Indium-doped crystals that contain selenium, with distance to the site's neighbours and change in volume per atom

Each of the 9 indium-doped crystals that contain selenium in this table has its distance to the site's neighbours and change in volume per atom given, calculated with LDA in VASP 6.6.1.

| crystal | crystal structure | defect | mean distance to neighbours (Å) | change in volume (%) |
|---|---|---|---|---|
| ZnCdSeS | P3m1 | In-doped, cell of 36 atoms | 2.570 | 1.067 |
| NiSe | NiAs type | In-doped, cell of 32 atoms | 2.649 | 3.760 |
| ZnCdSe2 | R3m | In-doped, cell of 28 atoms | 2.691 | 2.927 |
| Cd6TeSe5 | R3 | In-doped, cell of 24 atoms | 2.728 | 1.268 |
| Ge3TeSeS | P3m1 | In-doped, cell of 24 atoms | 2.827 | 0.602 |
| Mg5Te3Se2 | R-3m | In-doped, cell of 30 atoms | 2.925 | 1.363 |
| SnPbSe2 | R-3m | In-doped, cell of 28 atoms | 2.982 | −0.386 |
| Sn2TeSe | R-3m | In-doped, cell of 28 atoms | 3.026 | −0.475 |
| Ge2SnTe2Se | P3m1 | In-doped, cell of 24 atoms | 3.033 | 0.248 |

Crystals with a larger change in volume per atom mostly have a smaller distance to the site's neighbours. In-doped ZnCdSeS and In-doped ZnCdSe2 are one counterexample. The change in volume per atom of In-doped ZnCdSe2 (2.927 %) is larger than that of In-doped ZnCdSeS (1.067 %), but the distance to the site's neighbours of In-doped ZnCdSe2 (2.691 Å) is larger than that of In-doped ZnCdSeS (2.570 Å). The change in volume per atom ranges from −0.475 % for In-doped Sn2TeSe up to 3.760 % for In-doped NiSe.